Table of band gap and maximum atomic spin moment for crystals of space group I-42m

This table holds the band gap and maximum atomic spin moment that I calculated for 7 crystals of space group I-42m. The calculations were done with SCAN in VASP 6.6.1. Before these calculations, I had relaxed the crystal structures with PBEsol. I did not calculate the mean atomic mass. It is taken from the formula of each crystal.

| crystal | band gap (eV) | max. spin moment of an atom (μB) | mean atomic mass (u) |
|---|---|---|---|
| LaTiAl2O6 | 0.57 | 0.91 | 33.67 |
| SrCaRu2O6 | 0.00 | 1.40 | 42.58 |
| CoAg2SnS4 | 0.29 | 2.26 | 65.20 |
| Li2CoSnS4 | 1.35 | 2.39 | 39.97 |
| LaAl2FeO6 | 0.90 | 4.04 | 34.47 |
| MnAu2SnS4 | 0.00 | 4.20 | 86.98 |
| MnCu2SnS4 | 0.00 | 4.24 | 53.62 |

The mean atomic mass and the band gap tend to move in opposite directions: a higher mean atomic mass usually comes with a smaller band gap. This does not hold for CoAg2SnS4 and SrCaRu2O6. Although CoAg2SnS4 has the higher mean atomic mass (65.20 u against 42.58 u), its band gap of 0.29 eV is larger than that of SrCaRu2O6, 0.00 eV.